The following table presents the mean nearest-neighbour distance and surface energy of 20 films with (110) faces, as calculated with PET-OMAD-S using UPET.

```
crystal,crystal structure,film,mean nearest-neighbour distance (Å),surface energy (J/m²)
CsKS(110),half-Heusler,5.5 Å,3.1128,0.17
CdS(110),zinc blende,4.2 Å,2.4456,0.36
Ti3Pd5(110),P4/mmm,4.7 Å,2.5250,1.60
InN(110),zinc blende,7.0 Å,2.1045,1.44
TiRu(110),CsCl type,10.8 Å,2.5873,2.62
MgAu(110),CsCl type,6.9 Å,2.7747,0.86
MgTe(110),rock salt,8.4 Å,2.7849,0.50
ScAg2(110),I4/mmm,10.1 Å,2.8291,1.20
Ti2Nb5(110),C2/m,4.5 Å,2.5810,2.16
CdSe(110),zinc blende,10.8 Å,2.5946,0.34
TaMo(110),CsCl type,4.5 Å,2.6204,2.84
PbS(110),rock salt,6.3 Å,2.8846,0.67
YVO4(110),I4_1/amd,10.0 Å,1.7980,0.81
Al2CoRu(110),Heusler,4.2 Å,2.4787,2.43
In2SbAs(110),I-42d,13.4 Å,2.6779,0.46
TiIn(110),P4/mmm,6.3 Å,2.8962,1.34
CdO(110),zinc blende,9.1 Å,2.1364,0.83
Mg2Si(110),antifluorite,9.0 Å,2.6947,0.87
TaNbP2(110),Pmm2,8.2 Å,2.4681,2.48
RhRe(110),P4/mmm,9.5 Å,2.5973,3.24
```

The largest mean nearest-neighbour distance in the table belongs to CsKS(110), with 3.1128 Å. The smallest mean nearest-neighbour distance is that of YVO4(110), with 1.7980 Å. The surface energy does not follow the mean nearest-neighbour distance in any recognizable way across the crystals listed. CdS(110) and Al2CoRu(110) have nearly the same mean nearest-neighbour distance, 2.4456 Å and 2.4787 Å, yet their surface energies differ clearly, at 0.36 J/m² and 2.43 J/m².